## Crystals with the diamond structure: lattice parameter a and density

Below are lattice parameter a and density of 18 crystals with the diamond structure. All values were calculated with LDA in VASP 6.6.1.

| crystal | a (Å) | density (g/cm³) |
|---|---|---|
| Ru | 5.364 | 8.7 |
| C | 3.534 | 3.6 |
| Rh | 5.393 | 8.7 |
| In | 6.470 | 5.6 |
| P | 5.337 | 2.7 |
| Rb | 9.843 | 1.2 |
| Al | 5.949 | 1.7 |
| K | 9.158 | 0.7 |
| O | 4.289 | 2.7 |
| S | 5.636 | 2.4 |
| Ir | 5.479 | 15.5 |
| Be | 4.828 | 1.1 |
| Fe | 4.747 | 6.9 |
| W | 5.725 | 13.0 |
| Pt | 5.649 | 14.4 |
| Sn | 6.476 | 5.8 |
| Lu | 6.969 | 6.9 |
| Br | 6.728 | 3.5 |

In this set, density does not follow lattice parameter a in any clear way.